### Calculated band gap and elastic constant C33 for crystals of space group R3c

The table gives band gap and elastic constant C33 of 7 crystals of space group R3c. These are calculated values, obtained with PBEsol in the unnamed code.

| crystal | band gap (eV) | C33 (GPa) |
|---|---|---|
| LiTaSe3 | 0.6 | 94.89 |
| AlInS3 | 1.6 | 137.53 |
| NaBiO3 | 0.6 | 145.84 |
| RuSbO3 | 0.0 | 179.31 |
| ZrCdO3 | 2.6 | 207.85 |
| HfCdO3 | 2.5 | 219.94 |
| LiTaO3 | 3.8 | 271.48 |

The band gap of LiTaO3 is the largest in the set (3.8 eV). The band gap of RuSbO3 is the smallest (0.0 eV). Sorting by elastic constant C33 roughly sorts by band gap too. A higher elastic constant C33 mostly means a larger band gap. RuSbO3 and AlInS3 go against this. RuSbO3 has the higher elastic constant C33 (179.31 GPa against 137.53 GPa), yet its band gap is smaller: 0.0 eV against 1.6 eV.